The following table gives calculated values for 13 crystals of space group Im-3: the formation energy and lattice parameter a, obtained with PBE in VASP. The mean atomic mass is not a result of the calculations. It follows directly from the chemical formula.

| crystal | formation energy (eV/atom) | a (Å) | mean atomic mass (u) |
|---|---|---|---|
| CaMn4Cu3O12 | -1.523 | 7.25 | 32 |
| ErNi4Ge12 | -0.177 | 8.38 | 75 |
| CaV4Sb12 | -0.036 | 9.63 | 100 |
| WO3 | -2.140 | 7.67 | 58 |
| PrFe4P12 | -0.618 | 7.82 | 43 |
| Dy12Mn6Al | 0.063 | 9.68 | 121 |
| NdMn4Bi12 | 0.073 | 9.98 | 169 |
| SmNi4As12 | -0.277 | 8.50 | 76 |
| HoCo4Sb12 | -0.218 | 9.20 | 110 |
| TbMn4Sb12 | -0.094 | 9.31 | 108 |
| Y12Fe6Pb | -0.106 | 9.77 | 85 |
| CaCu3Pt4O12 | -0.750 | 7.60 | 60 |
| PrNi4Bi12 | -0.106 | 9.74 | 170 |

Crystals with a larger lattice parameter a tend to have a higher formation energy as well, though not without exception. The trend does not hold for Y12Fe6Pb and CaV4Sb12. Although Y12Fe6Pb has the larger lattice parameter a, 9.77 Å compared with 9.63 Å, its formation energy of -0.106 eV/atom is lower than that of CaV4Sb12, -0.036 eV/atom.